**Films with (010) faces, with mean nearest-neighbour distance and electron affinity**

Given below are mean nearest-neighbour distance and electron affinity of 9 films with (010) faces, as calculated with PBEsol using VASP.

```
crystal          crystal structure    film  mean nearest-neighbour distance (Å)  electron affinity (eV)
TiO2(010)                   P2_1/c   9.7 Å                               1.8777                   2.185
Ba2TaBiO6(010)                C2/m   9.0 Å                               2.1424                   3.611
Al4Sb2AsP(010)                  Cm   4.1 Å                               2.4185                   3.773
Cd3Se2S(010)                  Imm2   6.4 Å                               2.5410                   4.141
AlGaS3(010)                     Cc  12.8 Å                               2.2297                   4.294
AlGa3As2P2(010)                 Cm   9.8 Å                               2.3657                   4.451
CoAs2(010)                  P2_1/c  11.6 Å                               2.2749                   4.872
SiO2(010)                       Cc   8.7 Å                               1.5787                   4.885
Li2NbSbO6(010)                Amm2  13.3 Å                               1.8928                   6.036
```

Cd3Se2S(010) has the largest mean nearest-neighbour distance in the table, at 2.5410 Å. SiO2(010) has the smallest, at 1.5787 Å. The mean nearest-neighbour distance and the electron affinity appear unrelated here. With almost equal mean nearest-neighbour distance, 1.8777 Å for TiO2(010) and 1.8928 Å for Li2NbSbO6(010), the two still differ clearly in electron affinity (2.185 eV and 6.036 eV).